### Table of point defects in crystals that contain phosphorus with maximum gap near the Fermi level and defect formation energy

We calculate maximum gap near the Fermi level and defect formation energy for 8 point defects in crystals that contain phosphorus with PBE+D3(BJ), running GPAW, and list the results below.

| crystal | crystal structure | defect | max. gap near the Fermi level (eV) | defect formation energy (eV) |
|---|---|---|---|---|
| Al2AsPO8 | P222 | As-on-Al antisite (site 2 of 2), cell of 24 atoms | 2.689 | 5.932 |
| AlPSe2S2 | P-4 | P vacancy, cell of 23 atoms | 1.357 | 3.847 |
| AlPS4 | P222 | P vacancy (site 1 of 2), cell of 23 atoms | 1.757 | 3.958 |
| ZrPCl | P3m1 | Zr interstitial, +0.8% biaxial strain in the (0001) plane, cell of 28 atoms | 0.492 | -0.680 |
| Al2AsP | P-4m2 | Al-on-P antisite, cell of 32 atoms | 0.233 | 4.209 |
| Pd3P2S8 | P-3m1 | S-on-Pd antisite, cell of 26 atoms | 1.386 | 1.593 |
| TiPBr | P3m1 | Ti vacancy, cell of 26 atoms | 0.281 | 3.812 |
| AlBPN | R3m | Al-on-P antisite, cell of 28 atoms | 0.556 | 4.139 |

For the defect formation energy, the As-on-Al antisite in Al2AsPO8 leads the table with 5.932 eV, and the Zr interstitial in ZrPCl comes last with -0.680 eV. The maximum gap near the Fermi level and the defect formation energy vary here without any clear connection. Averaged over the 5 crystals that contain aluminium, the defect formation energy is 4.417 eV, against 1.575 eV for the rest.